# Crystals that contain tellurium, calculated heat capacity at 300 K and maximum zone-centre phonon frequency without LO shift

The table lists heat capacity at 300 K and maximum zone-centre phonon frequency without LO shift for 13 crystals that contain tellurium. All values were calculated with PBEsol in VASP 6.6.1.

```
crystal             isobaric heat capacity at 300 K (J/(K·mol of atoms))  max. phonon at Γ, no LO shift (cm⁻¹)
Cs2HgSnTe4 (I-42m)                                                 25.32                                 184.0
In2HgTe4 (I-4)                                                     24.51                                 173.4
HgCdTe2 (P-4m2)                                                    24.50                                 147.0
ZnCd2HgTe4 (P-4m2)                                                 24.41                                 175.3
ZnCdTe2 (R3m)                                                      24.34                                 176.4
MgTe2 (Pa-3)                                                       24.25                                 226.6
MgHg2Te3 (I-4m2)                                                   24.21                                 253.9
MgCd2Te3 (I-4m2)                                                   24.11                                 261.0
ZrTe (WC type)                                                     24.10                                 210.6
Zn2TeSe (R3m)                                                      24.04                                 212.4
LiIn2AgTe4 (I-4)                                                   23.95                                 325.7
Zn4Te3S (P-43m)                                                    23.91                                 260.9
ZnBeTe2 (P-4m2)                                                    22.63                                 471.7
```

Where the maximum zone-centre phonon frequency without LO shift is higher, the heat capacity at 300 K is mostly lower. Cs2HgSnTe4 and HgCdTe2 go against this tendency. Cs2HgSnTe4 has the higher maximum zone-centre phonon frequency without LO shift of the two (184.0 cm⁻¹ against 147.0 cm⁻¹). Yet its heat capacity at 300 K is higher: 25.32 J/(K·mol of atoms) against 24.50 J/(K·mol of atoms). The 5 crystals that contain mercury have a mean maximum zone-centre phonon frequency without LO shift of 186.7 cm⁻¹. The others have a mean of 268.2 cm⁻¹.